### Crystals of space group P6_322 that contain oxygen: band gaps

For 6 crystals of space group P6_322 that contain oxygen, the table gives the band gaps as calculated with PBEsol. The calculations were run in GPAW 26.7.0. The mean atomic mass column does not come from the calculations but from the chemical formula. Measured band gaps are usually larger than those calculated with PBEsol.

```
crystal  band gap (eV)  mean atomic mass (u)
SiO2             5.466                  20.0
BaFe2O4          1.595                  44.7
SnO2             2.110                  50.2
ReO3             0.000                  58.6
Zr3O             0.000                  72.4
Hf3O             0.000                 137.9
```

As a rule, a larger band gap goes with a lower mean atomic mass in this table, with some exceptions. SnO2 and BaFe2O4 go against this. The band gap of SnO2 is larger (2.110 eV against 1.595 eV), but its mean atomic mass is higher than that of BaFe2O4 (50.2 u against 44.7 u).